This table summarizes calculated values of distance to the site's neighbours and density of states near the Fermi level for 19 point defects in crystals that contain hafnium. Each value comes from r2SCAN, as implemented in VASP 6.6.1.

| crystal | crystal structure | defect | mean distance to neighbours (Å) | DOS within 0.4 eV of the Fermi level (states/eV per atom) |
|---|---|---|---|---|
| HfV2 | cubic Laves | 12.5% W | 2.979 | 1.87 |
| HfZn2 | cubic Laves | 12.5% Ta | 3.016 | 0.85 |
| HfRh3 | Cu3Au type | Sc-doped, cell of 32 atoms | 2.773 | 0.83 |
| Hf3Si2 | P4/mbm | 16.7% Zr | 2.783 | 0.63 |
| Hf3Ge2 | P4/mbm | 16.7% Zr | 2.802 | 0.59 |
| HfMo2 | cubic Laves | 12.5% Sc | 3.168 | 0.58 |
| Hf5Si3 | P6_3/mcm | Sb-doped, cell of 32 atoms | 2.961 | 0.47 |
| HfTi3N2 | Amm2 | O-doped, cell of 24 atoms | 2.120 | 0.46 |
| Hf2GaSb3 | P-4m2 | 12.5% W | 2.909 | 0.32 |
| HfAl2 | P6_3/mmc | Zr-doped, cell of 36 atoms | 3.116 | 0.32 |
| HfWCN | P3m1 | F-doped, cell of 36 atoms | 2.343 | 0.32 |
| Zr3HfN4 | Pm-3m | Ti-doped, cell of 32 atoms | 2.290 | 0.31 |
| HfTaB2 | P4/mmm | Si-doped, cell of 32 atoms | 2.472 | 0.31 |
| HfN | rock salt | Ni-doped, cell of 32 atoms | 2.283 | 0.28 |
| Hf5TiC2N4 | C2/m | 10% Zr | 2.299 | 0.27 |
| Sr2HfRuO6 | C2/m | 8.33% N | 1.982 | 0.18 |
| HfTi2C3 | P-3m1 | Sc-doped, cell of 24 atoms | 2.287 | 0.15 |
| HfTiC2 | R-3m | 14.3% Nb | 2.242 | 0.15 |
| Hf3Te2Se2S2 | – | P-doped, sheet, cell of 27 atoms | 2.507 | 0.10 |

On the whole, the density of states near the Fermi level is higher where the distance to the site's neighbours is larger, although the trend is not strict. An example of an exception is provided by P-doped Hf3Te2Se2S2 and O-doped HfTi3N2. The distance to the site's neighbours is larger for P-doped Hf3Te2Se2S2 (2.507 Å) than for O-doped HfTi3N2 (2.120 Å), but the density of states near the Fermi level is lower for P-doped Hf3Te2Se2S2, at 0.10 states/eV per atom against 0.46 states/eV per atom. The crystals HfV2 with 12.5% W and Sb-doped Hf5Si3 have nearly the same distance to the site's neighbours, 2.979 Å and 2.961 Å, yet their densities of states near the Fermi level differ clearly, at 1.87 states/eV per atom and 0.47 states/eV per atom. Among these crystals, HfV2 with 12.5% W has the highest density of states near the Fermi level, at 1.87 states/eV per atom, while P-doped Hf3Te2Se2S2 has the lowest, at 0.10 states/eV per atom.